## Layer spacing and mean nearest-neighbour distance of sheets that contain germanium

The layer spacing and mean nearest-neighbour distance shown here for 12 sheets that contain germanium were not measured but calculated, with rev-vdW-DF2 as implemented in CP2K 2026.2.

```
crystal	form	layer spacing (Å)	mean nearest-neighbour distance (Å)
GeBi2Te4	2 layers	14.2532	3.07
GeSb2Te4	2 layers	14.1119	3.02
ScGeBiTe4	2 layers	13.9652	2.99
GeSb2Te3Se	2 layers	13.8656	2.97
GeSb2Te2Se2	2 layers	13.6299	2.91
GeSb2Se4	turned 180°, Se over a deeper Se	13.3314	2.81
GeBiSbS4	2 layers	12.3461	2.74
GeSn2Se6	2 layers	6.0691	2.66
GeSe	2 layers	5.6085	2.57
Ge2SeS	4 layers	5.4519	2.52
GeSnS4	2 layers	5.4475	2.29
GeS	3 layers	5.3079	2.47
```

Of the crystals in the table, GeBi2Te4 had the largest layer spacing, at 14.2532 Å, and GeS the smallest, at 5.3079 Å. A tendency was apparent for the layer spacing to be larger in crystals whose mean nearest-neighbour distance was larger. An exception to this tendency was GeS: its mean nearest-neighbour distance was larger than that of GeSnS4 (2.47 Å against 2.29 Å), yet its layer spacing was smaller (5.3079 Å against 5.4475 Å).